# Calculated defect formation energy and maximum gap near the Fermi level of point defects in crystals that contain tantalum

Listed here are defect formation energy and maximum gap near the Fermi level for 14 point defects in crystals that contain tantalum. The values were obtained from calculations with PBEsol in VASP 6.6.1.

| crystal | crystal structure | defect | defect formation energy (eV) | max. gap near the Fermi level (eV) |
|---|---|---|---|---|
| TaVO5 | P4/nmm | V vacancy, cell of 27 atoms | 16.200 | 1.082 |
| NaTaN2 | R-3m | N vacancy, cell of 27 atoms | 3.064 | 1.403 |
| Ba2LaTaO6 | C2/m | Ta interstitial, cell of 31 atoms | 7.191 | 1.626 |
| TaNbO5 | Pm | O vacancy (next to 1 Nb and 2 Ta), cell of 27 atoms | 5.848 | 1.746 |
| Ta3SbO10 | Pm | O interstitial, cell of 29 atoms | 0.955 | 1.754 |
| YTaGe2O8 | I-4m2 | O vacancy (site 1 of 2), cell of 35 atoms | 3.565 | 2.539 |
| Li2TaPO6 | R3 | O vacancy (next to 1 P), cell of 39 atoms | 5.414 | 2.555 |
| MgTaNbO6 | P4_2nm | Ta-on-Nb antisite, cell of 36 atoms | -0.608 | 2.564 |
| Ta2O5 | C2/c | O vacancy (site 2 of 3), cell of 27 atoms | 2.337 | 2.611 |
| NaLiTaNbO6 | R3 | Nb-on-Na antisite, cell of 40 atoms | 2.877 | 2.965 |
| Li2TaNbO6 | R3 | O vacancy (site 1 of 2), cell of 39 atoms | 6.329 | 3.026 |
| LiTaO3 | R3c | Li-on-Ta antisite, cell of 40 atoms | 13.745 | 3.518 |
| LuScTa2O8 | P2 | Lu-on-Ta antisite (site 1 of 2), cell of 24 atoms | 3.882 | 4.130 |
| NaLiTa2O6 | R3 | He interstitial, cell of 41 atoms | 0.981 | 4.464 |

The highest defect formation energy in the table is found for the V vacancy in TaVO5 (16.200 eV), the lowest for the Ta-on-Nb antisite in MgTaNbO6 (-0.608 eV). The maximum gap near the Fermi level and the defect formation energy do not appear to be related in any clear way here.